This exercise uses 16 films with (11-20) faces. Their minimum direct gap and electron affinity come from calculations with rSCAN in GPAW 26.7.0. Before these calculations, the structures had been relaxed with PBE.

```
crystal	crystal structure	film	minimum direct gap (eV)	electron affinity (eV)
AlB2SbP2(11-20)	P3m1	7.2 Å	0.82	4.608
AlGaAsN(11-20)	P3m1	7.2 Å	0.72	4.574
Ga2AsN(11-20)	P3m1	7.3 Å	0.76	4.510
InBP2(11-20)	R3m	7.4 Å	0.96	4.467
SnGeSiC(11-20)	R3m	7.5 Å	0.43	4.409
Al3SbAsP(11-20)	P3m1	8.2 Å	1.43	4.255
ZnCdSe2(11-20)	R3m	8.4 Å	1.93	4.157
AlGa2SbP2(11-20)	P3m1	8.1 Å	1.50	4.133
AlGaSbP(11-20)	R3m	8.3 Å	1.36	4.094
Ga3AsP2(11-20)	P3m1	7.9 Å	1.84	4.088
Al5In2N7(11-20)	–	11 Å, In at the surface	1.64	3.704
Cd2TeS(11-20)	R3m	4.4 Å	2.36	3.646
CaGa2Sb2(11-20)	R-3m	4.4 Å	1.22	3.480
BeTe(11-20)	wurtzite	14.0 Å	2.65	3.082
AlN(11-20)	–	11 Å, Al at the surface	3.46	2.610
AlBN2(11-20)	R3m	8.6 Å	3.01	2.336
```

The electron affinity and the minimum direct gap mostly move in opposite ways. A crystal with a larger electron affinity usually has a smaller minimum direct gap. The trend fails for ZnCdSe2(11-20) and CaGa2Sb2(11-20). Their electron affinity values are 4.157 eV and 3.480 eV. Their minimum direct gap values are 1.93 eV and 1.22 eV. The minimum direct gap of ZnCdSe2(11-20) is larger, although its electron affinity is larger. Of all the crystals, AlN(11-20) has the largest minimum direct gap. It is 3.46 eV. At the other end stands SnGeSiC(11-20), with 0.43 eV.